For 10 crystals with the cubic Laves structure, the table gives formation energies as calculated with SevenNet-l3i5 in SevenNet 0.13.0. The mean atomic mass is not a result of the calculations but follows directly from the formula.

```
crystal  mean atomic mass (u)  formation energy (eV/atom)
ScIr2                  143.13                       -0.75
LuNi2                   97.45                       -0.53
NaPt2                  137.72                       -0.38
NaAu2                  138.98                       -0.37
KBi2                   152.35                       -0.31
HfW2                   182.06                       -0.19
HfV2                    93.46                        0.03
HfTa2                  180.13                        0.07
HfNb2                  121.43                        0.08
Li2Lu                   62.95                        0.10
```

Here, knowing the mean atomic mass of a crystal says little about its formation energy. At the top of the range, Li2Lu reaches a formation energy of 0.10 eV/atom. At the bottom stands ScIr2 with -0.75 eV/atom.